Computed distance to the site's neighbours and change in volume per atom in point defects in crystals that contain oxygen

Shown below are 16 point defects in crystals that contain oxygen with their distance to the site's neighbours and change in volume per atom. All values were calculated with r2SCAN+rVV10 using the unnamed code.

```
crystal	crystal structure	defect	mean distance to neighbours (Å)	change in volume (%)
SrTiO3	I4/mcm	Y-doped, cell of 40 atoms	2.67	-0.80
TaWO4	Cmmm	12.5% Br	2.66	19.56
Sr3MoO6	P2_1/c	S-doped, cell of 40 atoms	2.53	1.74
Y2O3	C2/m	Nb-doped, cell of 30 atoms	2.30	-1.49
NiO	rock salt	12.5% Au	2.30	5.14
Ti3PbO7	P2_1/m	Ag-doped, cell of 44 atoms	2.28	-0.63
YAlO3	Pnma	8.33% P	2.28	9.05
In2Si2O7	Fd-3m	Pb-doped, cell of 44 atoms	2.20	1.42
Ga2O3	Ia-3	F-doped, cell of 40 atoms	2.16	1.92
PbO2	Pa-3	Bi-doped, cell of 48 atoms	2.14	0.42
ZnAlGaO4	Imma	Au-doped, cell of 28 atoms	2.12	3.12
Sr2RuO4	I4/mmm	Fe-doped, cell of 35 atoms	1.99	1.09
WO3	P6/mmm	16.7% Ag	1.98	0.84
NiMoO4	P2/c	Cr-doped, cell of 24 atoms	1.97	-0.28
LaAsO4	I4_1/a	Sn-doped, cell of 24 atoms	1.95	3.17
PbTiO3	P4mm	Cr-doped, cell of 40 atoms	1.90	-1.23
```

The distance to the site's neighbours does not follow the change in volume per atom in any clear way for these crystals. Of the crystals in the table, TaWO4 with 12.5% Br has the largest change in volume per atom at 19.56 %, and Nb-doped Y2O3 has the smallest, at -1.49 %.